The table lists 9 crystals that contain titanium together with their density, density of states near the Fermi level and mean nearest-neighbour distance. All values were calculated with WC in GPAW 26.7.0.

```
crystal,density (g/cm³),DOS within 0.2 eV of the Fermi level (states/eV per atom),mean nearest-neighbour distance (Å)
TiN (rock salt),5.48,0.41,2.108
Ti2NiW (P4/mmm),9.73,0.91,2.649
Ti2CrSi6 (C222),4.43,0.36,2.493
Zr2TiTaN2 (Amm2),8.58,0.44,2.141
Ti4Al2CN (P-3m1),4.23,0.45,2.268
Ti2CuW (P4/mmm),9.56,0.97,2.682
TiIr3 (Cu3Au type),18.30,0.69,2.716
Zr2TiIn (P4/mmm),6.95,0.97,3.012
TiAlPt2 (P4mm),12.41,0.53,2.583
```

Compare the columns for density of states near the Fermi level and mean nearest-neighbour distance. Where the density of states near the Fermi level is higher, the mean nearest-neighbour distance is mostly larger too. Zr2TiTaN2 and Ti2CrSi6 go against this tendency. Zr2TiTaN2 has the higher density of states near the Fermi level of the two (0.44 states/eV per atom and 0.36 states/eV per atom), but its mean nearest-neighbour distance of 2.141 Å is smaller than that of Ti2CrSi6, which is 2.493 Å. It helps to look at a subset. Among the crystals, 3 contain nitrogen. Their mean density of states near the Fermi level is 0.43 states/eV per atom, against 0.74 states/eV per atom for the remaining ones.